The following table gives the change in volume per atom and maximum gap near the Fermi level of 13 point defects in crystals that contain germanium. The values are results of PBEsol calculations carried out in GPAW.

| crystal | crystal structure | defect | change in volume (%) | max. gap near the Fermi level (eV) |
|---|---|---|---|---|
| GeO2 | P4_2/mnm | Al-doped, cell of 24 atoms | -0.225 | 1.870 |
| GeC | P3m1 | Al-doped, cell of 30 atoms | 0.162 | 1.711 |
| MgGeP2 | I-42d | Al-doped, cell of 32 atoms | 0.126 | 1.307 |
| TiPtGe | half-Heusler | Y-doped, cell of 24 atoms | 2.842 | 0.763 |
| Si5Ge | Imm2 | 4% As | 0.024 | 0.490 |
| Si7Ge | I-42m | Sb-doped, cell of 32 atoms | 1.399 | 0.355 |
| SiGe2 | F222 | P-doped, −1% biaxial strain in the (110) plane, cell of 30 atoms | 0.164 | 0.314 |
| Si3Ge5Sn2 | C2 | Sb-doped, cell of 30 atoms | 2.802 | 0.313 |
| SiGe | I-4m2 | S-doped, −0.8% biaxial strain in the (001) plane, cell of 30 atoms | 0.368 | 0.304 |
| Si9Ge5 | R3m | Bi-doped, cell of 42 atoms | 1.468 | 0.295 |
| Si4Ge5Sn | Cm | As-doped, cell of 30 atoms | -0.086 | 0.283 |
| Si3Ge4Sn | P-43m | Al-doped, cell of 32 atoms | -1.123 | 0.258 |
| GeTe | R3m | Bi-doped, +1% biaxial strain in the (0001) plane, cell of 32 atoms | -0.712 | 0.243 |

Al-doped GeO2 shows the largest maximum gap near the Fermi level in the table (1.870 eV), Bi-doped GeTe the smallest (0.243 eV). Whether the maximum gap near the Fermi level is high or low tells little about the change in volume per atom of these crystals. P-doped SiGe2 and Sb-doped Si3Ge5Sn2 have almost the same maximum gap near the Fermi level (0.314 eV and 0.313 eV) but a clearly different change in volume per atom (0.164 % and 2.802 %). Averaged over the 8 crystals that contain silicon, the maximum gap near the Fermi level is 0.327 eV, against 1.179 eV for the others.